## Electron affinity, mean nearest-neighbour distance and minimum direct gap across films that contain nitrogen

Using r2SCAN+D3(BJ) as implemented in the unnamed plane-wave code, we obtain the electron affinity, mean nearest-neighbour distance and minimum direct gap of 12 films that contain nitrogen, shown in the table.

| crystal | crystal structure | film | electron affinity (eV) | mean nearest-neighbour distance (Å) | minimum direct gap (eV) |
|---|---|---|---|---|---|
| In5AsP3N(010) | Imm2 | 6.1 Å | 4.626 | 2.428 | 0.3 |
| Al2GaInN4(100) | I-4 | 11.3 Å | 4.424 | 1.880 | 0.8 |
| Si3N4(0001) | P6_3/m | 4.4 Å | 4.299 | 1.659 | 1.8 |
| Si6As2N4O3(010) | – | 8 Å, As at the surface | 3.892 | 1.712 | 1.3 |
| MgGeN2(11-20) | P3m1 | 9.7 Å | 3.749 | 1.847 | 1.2 |
| AlGa2N3(110) | – | 10 Å, Al at the surface | 3.463 | 1.872 | 2.4 |
| YGaIn2N4(010) | Cm | 7.1 Å | 3.399 | 2.011 | 1.2 |
| GaAlN2(100) | P-4m2 | 14.1 Å | 3.254 | 1.880 | 2.8 |
| ScN(001) | rock salt | 6.8 Å | 3.073 | 2.195 | 0.5 |
| NaScZn4N4(100) | P2/m | 17.3 Å | 2.549 | 2.055 | 1.2 |
| Sc4AlGaN6(010) | C2/m | 13.8 Å | 2.455 | 2.098 | 0.9 |
| Mg3N2(11-20) | R-3c | 8.1 Å | 2.157 | 2.031 | 0.8 |

With 2.8 eV, GaAlN2(100) tops the table in minimum direct gap, and In5AsP3N(010) comes last with 0.3 eV. The mean nearest-neighbour distance and the minimum direct gap run in opposite directions, with a larger mean nearest-neighbour distance generally going with a smaller minimum direct gap. The tendency does not hold for NaScZn4N4(100) and Al2GaInN4(100). With a mean nearest-neighbour distance of 2.055 Å, NaScZn4N4(100) exceeds Al2GaInN4(100) (1.880 Å) in this respect, but its minimum direct gap of 1.2 eV is larger than that of Al2GaInN4(100), which is 0.8 eV.